## Calculated volume per atom, density and density of states near the Fermi level of crystals of space group P4/mmm

For 6 crystals of space group P4/mmm I have computed the volume per atom, density and density of states near the Fermi level with PBE, using SIESTA. The results are collected in the table below.

```
crystal     volume per atom (Å³)  density (g/cm³)  DOS within 0.2 eV of the Fermi level (states/eV per atom)
NaLiAl2Se4                19.912             4.17                                                      0.361
NaCu4S3                   16.597             4.67                                                      0.428
MgHgS2                    20.389             5.88                                                      0.182
ZrHfGe2                   20.487             8.41                                                      0.245
Ag6AsP                    17.587             8.89                                                      0.343
InAg6Si                   18.163             9.03                                                      0.303
```

Of the crystals in the table, NaCu4S3 has the highest density of states near the Fermi level, 0.428 states/eV per atom, and MgHgS2 the lowest, 0.182 states/eV per atom. A higher density of states near the Fermi level goes, in most cases, with a smaller volume per atom. I note an exception in NaLiAl2Se4 and Ag6AsP. Although NaLiAl2Se4 has a higher density of states near the Fermi level (0.361 states/eV per atom) than Ag6AsP (0.343 states/eV per atom), its volume per atom of 19.912 Å³ is larger than the 17.587 Å³ found for Ag6AsP.